Table of density and lattice parameter a for crystals of space group P-62m that contain nickel

Table below has 7 crystals of space group P-62m that contain nickel. Columns: density and lattice parameter a. All values calculated with PBEsol in Quantum ESPRESSO 7.5.

| crystal | density (g/cm³) | a (Å) |
|---|---|---|
| Ni2P | 7.6 | 5.802 |
| Ni6Ge2P | 8.6 | 6.099 |
| Sc3Al3Ga2Ni | 4.6 | 6.587 |
| Mn2NiPdSb2 | 8.6 | 6.670 |
| LaZnNi | 7.7 | 7.107 |
| Zr6NiTe2 | 7.7 | 7.644 |
| Sc6NiTe2 | 5.2 | 7.680 |

In this table, lattice parameter a does not track density in any visible way. Lattice parameter a runs from 5.802 Å for Ni2P up to 7.680 Å for Sc6NiTe2. Similar density, different lattice parameter a: Ni2P (7.6 g/cm³, 5.802 Å) and LaZnNi (7.7 g/cm³, 7.107 Å).